### Gap between filled and empty levels and maximum atomic spin moment across point defects in crystals that contain oxygen

For 11 point defects in crystals that contain oxygen I calculated the gap between filled and empty levels and maximum atomic spin moment with PBE, using Quantum ESPRESSO 7.5, and collected the results in the table below. The crystal structures were relaxed beforehand with LDA, not with the method used for these values.

| crystal | crystal structure | defect | gap between filled and empty levels (eV) | max. spin moment of an atom (μB) |
|---|---|---|---|---|
| LaYTa2O8 | P2 | W-doped, cell of 24 atoms | 0.409 | 0.32 |
| SiGeSn2O8 | Cmm2 | Sn vacancy (site 1 of 2), cell of 23 atoms | 0.000 | 0.45 |
| Al2O3 | C2/m | Al vacancy (6-fold site), cell of 29 atoms | 0.000 | 0.42 |
| MgZn2O3 | P3m1 | 25% Ni | 0.000 | 1.47 |
| LiAlO2 | R-3m | F interstitial, cell of 29 atoms | 1.319 | 0.42 |
| LaYO3 | P2_1/m | La vacancy, cell of 29 atoms | 0.000 | 0.40 |
| NbBO4 | I4_1/amd | W-doped, cell of 36 atoms | 0.351 | 0.37 |
| AlInO3 | R3c | Al vacancy, cell of 39 atoms | 0.000 | 0.29 |
| SiO2 | P4_2/mnm | Nb-doped, cell of 24 atoms | 0.747 | 0.42 |
| LiAlC2O6 | R-3 | P-doped, cell of 40 atoms | 1.199 | 0.17 |
| WO3 | P-42_1m | O interstitial, cell of 33 atoms | 0.570 | 1.74 |

Gap between filled and empty levels and maximum atomic spin moment don't seem to be connected in any obvious way here.